### Calculated values for crystals of three elements: volume per atom, density and maximum atomic spin moment

Here we turn to 9 crystals of three elements. Their volume per atom, density and maximum atomic spin moment, as listed in the table, come from calculations with PBE performed in VASP 6.6.1. The column for mean atomic mass stands apart from the others, being derived from the formula rather than calculated.

\begin{tabular}{lrrrr}
\hline
crystal & volume per atom (Å³) & mean atomic mass (u) & density (g/cm³) & max. spin moment of an atom (μB) \\
\hline
MnCdS2 (C2/m) & 19.19 & 58 & 5.01 & 4.2 \\
VPd4Si (Pmmn) & 14.69 & 84 & 9.51 & 1.3 \\
Nd2Hf2O7 (Fd-3m) & 13.82 & 69 & 8.27 & 2.8 \\
ScTaFe4 (P6\_3mc) & 13.54 & 75 & 9.18 & 1.7 \\
TmVO4 (I4\_1/amd) & 13.42 & 47 & 5.86 & 1.9 \\
Ti2Co3Rh3 (P-4m2) & 12.92 & 73 & 9.34 & 0.7 \\
CaCu5O6 (P3m1) & 12.65 & 38 & 4.96 & 0.5 \\
CdFe2O4 (spinel) & 12.23 & 41 & 5.59 & 3.9 \\
MnGeN2 (P3m1) & 11.30 & 39 & 5.72 & 2.4 \\
\hline
\end{tabular}

Broadly speaking, volume per atom and mean atomic mass move together: the crystals whose volume per atom is larger mostly show a higher mean atomic mass. Counter to this trend, the volume per atom of MnCdS2 (19.19 Å³) is larger than that of ScTaFe4 (13.54 Å³), and yet the mean atomic mass of MnCdS2 (58 u) is lower than that of ScTaFe4 (75 u). No crystal in the table exceeds MnCdS2 in volume per atom (19.19 Å³), and none falls below MnGeN2 (11.30 Å³).